# Computed band gaps of crystals that contain oxygen

The table below covers 9 crystals that contain oxygen. Its columns give the band gaps. None of these values was measured. They come from r2SCANh calculations in VASP. Before these calculations, the structures had been relaxed with PBEsol. The mean atomic mass is listed for comparison. It is worked out from the formula alone.

```json
[
  {"crystal": "NdYTa2O8", "structure": "P2", "mean atomic mass (u)": 60.25, "band gap (eV)": 4.3},
  {"crystal": "HfO2", "structure": "P4_2/nmc", "mean atomic mass (u)": 70.16, "band gap (eV)": 6.1},
  {"crystal": "V2O5", "structure": "Pmmn", "mean atomic mass (u)": 25.98, "band gap (eV)": 2.8},
  {"crystal": "BaNaCeSbO6", "structure": "F-43m", "mean atomic mass (u)": 51.82, "band gap (eV)": 3.4},
  {"crystal": "CaZnO2", "structure": "P-4m2", "mean atomic mass (u)": 34.36, "band gap (eV)": 2.5},
  {"crystal": "LuVO4", "structure": "I4_1/a", "mean atomic mass (u)": 48.32, "band gap (eV)": 3.8},
  {"crystal": "LiTi2BiO6", "structure": "R3", "mean atomic mass (u)": 40.76, "band gap (eV)": 3.8},
  {"crystal": "TiO2", "structure": "rutile", "mean atomic mass (u)": 26.62, "band gap (eV)": 3.1},
  {"crystal": "SnO2", "structure": "Pbcn", "mean atomic mass (u)": 50.24, "band gap (eV)": 2.9}
]
```

HfO2 has the largest band gap in the table, at 6.1 eV. CaZnO2 has the smallest band gap, at 2.5 eV. Compare the mean atomic mass with the band gap. On the whole, a higher mean atomic mass comes with a larger band gap. Compare SnO2 with LiTi2BiO6. The mean atomic mass is 50.24 u for SnO2 and 40.76 u for LiTi2BiO6. By the tendency, you would expect the opposite of what we find: the band gap of SnO2 is smaller, 2.9 eV against 3.8 eV.